**Change in volume per atom and distance to the site's neighbours of point defects in crystals that contain zinc**

The following table gathers the change in volume per atom and distance to the site's neighbours of 7 point defects in crystals that contain zinc. All values come from calculations with PET-OMat-S+D3(BJ), carried out in UPET.

```json
[
  {"crystal": "Zn2In2S5", "crystal structure": "R3m", "defect": "Ag-doped, cell of 36 atoms", "change in volume (%)": 0.73, "mean distance to neighbours (Å)": 2.4687},
  {"crystal": "ZnHg4Se5", "crystal structure": "R3m", "defect": "8.33% Ga", "change in volume (%)": -1.17, "mean distance to neighbours (Å)": 2.4617},
  {"crystal": "MgZnSe2", "crystal structure": "P3m1", "defect": "11.1% Ga", "change in volume (%)": -0.46, "mean distance to neighbours (Å)": 2.4544},
  {"crystal": "MgZnO2", "crystal structure": "R-3m", "defect": "12.5% Au, −1.5% biaxial strain in the (0001) plane", "change in volume (%)": 1.91, "mean distance to neighbours (Å)": 2.2840},
  {"crystal": "ZnCdO2", "crystal structure": "R3m", "defect": "25% Mg", "change in volume (%)": -0.16, "mean distance to neighbours (Å)": 2.0122},
  {"crystal": "ZnCoO3", "crystal structure": "R-3", "defect": "Ga-doped, cell of 40 atoms", "change in volume (%)": -0.43, "mean distance to neighbours (Å)": 1.9280},
  {"crystal": "MgZnW2O8", "crystal structure": "P2", "defect": "N-doped, cell of 24 atoms", "change in volume (%)": 0.60, "mean distance to neighbours (Å)": 1.8751}
]
```

Comparing the change in volume per atom with the distance to the site's neighbours, we find no clear pattern connecting the two for these crystals. In the table, Ag-doped Zn2In2S5 has the largest distance to the site's neighbours and N-doped MgZnW2O8 the smallest, with values of 2.4687 Å and 1.8751 Å respectively. Splitting the table into the 4 crystals that contain oxygen and those that do not, we find mean values of the distance to the site's neighbours of 2.0248 Å and 2.4616 Å respectively.